Results for sheets that contain oxygen: energy above the bulk, mean nearest-neighbour distance and layer spacing

The table lists the calculated energy above the bulk, mean nearest-neighbour distance and layer spacing of 12 sheets that contain oxygen. All values were obtained with SevenNet-l3i5+D3(BJ) in SevenNet.

| crystal | form | energy above the bulk (J/m²) | mean nearest-neighbour distance (Å) | layer spacing (Å) |
|---|---|---|---|---|
| VOF | 2 layers | 0.609 | 2.01 | 5.745 |
| PtO2 | 5 layers | 0.714 | 2.05 | 4.130 |
| SnPb3O4 | 2 layers | 0.449 | 2.22 | 5.870 |
| HfO2 | 3 layers | 0.376 | 2.10 | 4.587 |
| SnO2 | 3 layers | 0.344 | 2.12 | 4.468 |
| AgSO3F | 2 layers | 0.349 | 1.62 | 5.606 |
| LuBiS2O | 2 layers | 0.725 | 2.45 | 13.964 |
| Tl2O | 2 layers | 0.408 | 2.56 | 6.283 |
| Sb2Te2O | 2 layers | 0.493 | 2.52 | 5.751 |
| YIO | 3 layers | 0.291 | 2.62 | 9.132 |
| LaIO | 2 layers | 0.298 | 2.75 | 9.229 |
| ZnSn5O6 | 2 layers | 0.442 | 2.15 | 4.784 |

In general, a larger layer spacing is accompanied by a larger mean nearest-neighbour distance. One deviation from the trend is found when VOF is compared with SnO2: with a larger layer spacing (5.745 Å against 4.468 Å), VOF nevertheless has a mean nearest-neighbour distance that is smaller (2.01 Å against 2.12 Å).

The tendency is also not followed by AgSO3F and PtO2. A larger layer spacing is computed for AgSO3F (5.606 Å) than for PtO2 (4.130 Å), whereas the mean nearest-neighbour distance of AgSO3F, 1.62 Å, is smaller than that of PtO2, 2.05 Å. The largest mean nearest-neighbour distance in the table is found for LaIO, at 2.75 Å, and the smallest for AgSO3F, at 1.62 Å.